### Computed linear thermal expansion coefficient at 300 K, longitudinal speed of sound and Grüneisen parameter, crystals of space group R-3m

For each of 10 crystals of space group R-3m, the linear thermal expansion coefficient at 300 K, longitudinal speed of sound and Grüneisen parameter were calculated with LDA using VASP 6.6.1 and are given in the table below.

```
crystal  linear thermal expansion at 300 K (×10⁻⁶/K)  longitudinal speed of sound (km/s)  Grüneisen parameter at 300 K
Ca2AsI                                            18                               4.121                         1.481
NaYSe2                                            17                               4.245                         1.397
Ca2PI                                             17                               4.574                         1.451
Sr2NCl                                            14                               4.994                         1.468
NaYS2                                             16                               5.387                         1.390
NaInO2                                            13                               5.753                         1.440
NaRhO2                                            10                               6.205                         1.379
CdGeN2                                            10                               6.258                         2.027
CuScO2                                             2                               6.863                         0.282
NaCoO2                                             9                               7.593                         1.363
```

Crystals with a higher longitudinal speed of sound mostly have a smaller linear thermal expansion coefficient at 300 K. Compare NaYS2 and Sr2NCl. The longitudinal speed of sound is 5.387 km/s for NaYS2 and 4.994 km/s for Sr2NCl, and the linear thermal expansion coefficient at 300 K is 16 ×10⁻⁶/K for NaYS2 and 14 ×10⁻⁶/K for Sr2NCl. The crystal with the higher longitudinal speed of sound thus has the larger linear thermal expansion coefficient at 300 K, against the tendency. Of all entries, NaCoO2 has the highest longitudinal speed of sound (7.593 km/s). The lowest belongs to Ca2AsI (4.121 km/s).